The table lists the Fermi velocity, volume per atom and formation energy of 13 crystals that contain silver, as calculated with PBE in VASP.

| crystal | structure | mean Fermi velocity (×10⁵ m/s) | volume per atom (Å³) | formation energy (eV/atom) |
|---|---|---|---|---|
| AgSn2 | P6/mmm | 9.14 | 24.87 | 0.1602 |
| NiAg2Ru | R3m | 3.26 | 15.02 | 0.2593 |
| CuAgSn | R3m | 9.42 | 18.96 | 0.1565 |
| Al2CuAg | Pmm2 | 8.48 | 15.36 | -0.0657 |
| Al2CoAg | R3m | 3.49 | 14.99 | 0.0397 |
| Al3Ag | P-6m2 | 10.68 | 16.84 | -0.0219 |
| TiAlAgRu | F-43m | 3.65 | 15.31 | -0.3221 |
| InCuAgPt | Pmmm | 7.19 | 16.60 | -0.1533 |
| TaCo2Ag | Heusler | 3.32 | 13.72 | 0.0993 |
| AgAuO | P4/mmm | 7.42 | 16.50 | 0.2136 |
| InAgAuPd | P3m1 | 8.66 | 18.61 | -0.1026 |
| In2Ag | P6/mmm | 11.24 | 24.23 | 0.1354 |
| Mn2ZnAg | P4/mmm | 3.42 | 15.10 | 0.2018 |

The volume per atom broadly follows the Fermi velocity: where the Fermi velocity is higher, the volume per atom is mostly larger too. The tendency does not hold for every pair. For Al2CuAg, the Fermi velocity is higher than for InCuAgPt (8.48 ×10⁵ m/s and 7.19 ×10⁵ m/s), but the volume per atom is smaller (15.36 Å³ and 16.60 Å³).

Similarly, Al3Ag and AgSn2 do not conform. The Fermi velocity of Al3Ag, 10.68 ×10⁵ m/s, is higher than the 9.14 ×10⁵ m/s of AgSn2. Even so, the volume per atom of Al3Ag (16.84 Å³) is smaller than that of AgSn2 (24.87 Å³). Among these crystals, the Fermi velocity of In2Ag is the highest, at 11.24 ×10⁵ m/s. That of NiAg2Ru is the lowest, at 3.26 ×10⁵ m/s. For the 3 crystals that contain indium, the Fermi velocity averages 9.03 ×10⁵ m/s. The other crystals average 6.23 ×10⁵ m/s.